## Density, mean nearest-neighbour distance and net spin moment per atom for a set of crystals that contain silver

The table below lists the density, mean nearest-neighbour distance and net spin moment per atom of 12 crystals that contain silver, all calculated with PBE in VASP.

```
crystal             density (g/cm³)  mean nearest-neighbour distance (Å)  net moment per atom (μB)
EuAgPdAs2 (P4/nmm)            8.193                                 2.71                     1.365
DyAgS2 (R-3m)                 6.482                                 2.77                     1.249
GdZn2AgPt2 (Imm2)            12.336                                 2.72                     1.185
FeCoAgPb (F-43m)             10.669                                 2.79                     1.076
Co3Ni2Ag (P-3m1)              9.199                                 2.49                     1.033
FeAgP (P-62m)                 7.191                                 2.47                     0.890
MnAl2Ag (P4/mmm)              6.062                                 2.64                     0.508
CoCu2Ag (P6/mmm)              7.484                                 2.52                     0.431
ZrCrAgS4 (P2/m)               4.349                                 2.49                     0.428
Rb2CrAgF6 (Fm-3m)             4.391                                 2.22                     0.300
BaYCuAgO5 (P4mm)              6.306                                 2.16                     0.056
Ni2Ag3 (P-3m1)                8.909                                 2.56                     0.046
```

On the whole, a larger net spin moment per atom goes along with a larger mean nearest-neighbour distance in this set. The trend breaks for FeAgP relative to Ni2Ag3, where a larger net spin moment per atom (0.890 μB rather than 0.046 μB) comes with a mean nearest-neighbour distance that is smaller, namely 2.47 Å rather than 2.56 Å. Looking at the net spin moment per atom, the extremes are EuAgPdAs2 at 1.365 μB and Ni2Ag3 at 0.046 μB.